Crystals that contain tellurium: density and mean nearest-neighbour distance

The table collects PBE results from VASP for the density and mean nearest-neighbour distance of 10 crystals that contain tellurium.

```
crystal	structure	density (g/cm³)	mean nearest-neighbour distance (Å)
CdHg3Te4	P-43m	6.920	2.875
GeBiSbTe4	P2/m	6.907	3.003
Zn2BeHg2Te5	R3m	6.322	2.669
ScInGeTe4	Cccm	5.746	2.958
Nd2TeS2	P-3m1	5.564	2.898
Ga4In4TeSe6S	Amm2	5.250	2.629
Mg2Zn2HgTe5	R3m	5.135	2.745
Al2TeO6	P-42_1m	4.971	1.883
MgCdTeS	Cm	4.168	2.583
Li2TiTeO6	Pmm2	4.004	1.877
```

The density and the mean nearest-neighbour distance follow a common tendency, with a higher density generally going with a larger mean nearest-neighbour distance. CdHg3Te4 departs from this trend: its density is higher than that of ScInGeTe4 (6.920 g/cm³ against 5.746 g/cm³), yet its mean nearest-neighbour distance is smaller (2.875 Å against 2.958 Å). Zn2BeHg2Te5 and Nd2TeS2 form a further counterexample. Although Zn2BeHg2Te5 has the higher density (6.322 g/cm³ versus 5.564 g/cm³), it has a smaller mean nearest-neighbour distance, with 2.669 Å against 2.898 Å for Nd2TeS2. With 3.003 Å, GeBiSbTe4 tops the table in mean nearest-neighbour distance, and Li2TiTeO6 comes last with 1.877 Å.

These calculations leave open whether all the crystals can be made, since some of them are known only from theory.